**Overview of change in volume per atom and distance to the site's neighbours for point defects in crystals that contain indium**

The table below lists the change in volume per atom and distance to the site's neighbours of 7 point defects in crystals that contain indium, all calculated with PBE+D3(BJ) in GPAW.

| crystal | crystal structure | defect | change in volume (%) | mean distance to neighbours (Å) |
|---|---|---|---|---|
| GaIn3TeSe3 | P3m1 | 8.33% Si | −0.879 | 2.437 |
| GaInSe2 | P6_3mc | 25% Br, −1.5% biaxial strain in the (0001) plane | 0.567 | 2.783 |
| GaIn3Se3S | P3m1 | 16.7% Cd | 0.256 | 2.531 |
| InSe | P-6m2 | 6.25% Bi | 1.328 | 2.876 |
| VInP2I2 | P-6m2 | Te-doped, cell of 24 atoms | −0.320 | 2.897 |
| Ga3InSe4 | P3m1 | Fe-doped, cell of 32 atoms | −0.870 | 2.391 |
| Ga3InTe4 | P3m1 | 6.25% Cl | −0.369 | 2.627 |

Of all crystals in the table, Te-doped VInP2I2 has the largest distance to the site's neighbours (2.897 Å) and Fe-doped Ga3InSe4 the smallest distance to the site's neighbours (2.391 Å). There is a rough trend that the distance to the site's neighbours is larger where the change in volume per atom is larger. GaInSe2 with 25% Br and Te-doped VInP2I2 go the other way. Although the change in volume per atom of GaInSe2 with 25% Br (0.567 %) is larger than that of Te-doped VInP2I2 (−0.320 %), the distance to the site's neighbours of GaInSe2 with 25% Br (2.783 Å) is smaller than that of Te-doped VInP2I2 (2.897 Å).